**Grüneisen parameter, heat capacity at 300 K, entropy at 298 K and linear thermal expansion coefficient at 300 K computed for elemental crystals**

For 13 elemental crystals I have put together the Grüneisen parameter, heat capacity at 300 K, entropy at 298 K and linear thermal expansion coefficient at 300 K below. None of these numbers are measured. They come from PBE calculations run in Quantum ESPRESSO.

```
crystal       Grüneisen parameter at 300 K  isobaric heat capacity at 300 K (J/(K·mol of atoms))  entropy at 298 K (J/(K·mol of atoms))  linear thermal expansion at 300 K (×10⁻⁶/K)
Pb (fcc)                              2.46                                                 26.74                                     64                                         27.2
Ca (fcc)                              1.11                                                 25.69                                     43                                         21.0
Pd (fcc)                              2.27                                                 25.93                                     38                                         12.2
Nb (bcc)                              1.70                                                 25.20                                     36                                          7.5
W (bcc)                               1.73                                                 24.25                                     34                                          4.7
Mg (hcp)                              1.54                                                 24.64                                     32                                         24.4
Mo (bcc)                              1.70                                                 23.92                                     30                                          5.5
Al (fcc)                              2.12                                                 24.15                                     28                                         21.4
Li (fcc)                              0.87                                                 23.64                                     27                                         39.6
Cr (bcc)                              1.61                                                 22.75                                     23                                          6.7
Si (diamond)                          0.47                                                 20.08                                     20                                          2.9
Be (hcp)                              1.16                                                 15.79                                      9                                         10.2
C (diamond)                           0.77                                                  6.37                                      2                                          1.1
```

Pb has the largest Grüneisen parameter in the table, at 2.46. The smallest Grüneisen parameter belongs to Si, at 0.47. The Grüneisen parameter and the heat capacity at 300 K mostly move together in this table, with a larger Grüneisen parameter usually meaning a higher heat capacity at 300 K. An example that does not fit is Mo, whose Grüneisen parameter of 1.70 is larger than the 1.11 of Ca, while its heat capacity at 300 K, at 23.92 J/(K·mol of atoms), is lower than the 25.69 J/(K·mol of atoms) of Ca. The same kind of exception shows up for Al and Nb. Going by Grüneisen parameter, Al is ahead with 2.12 to 1.70, and still its heat capacity at 300 K of 24.15 J/(K·mol of atoms) is lower than the 25.20 J/(K·mol of atoms) we get for Nb.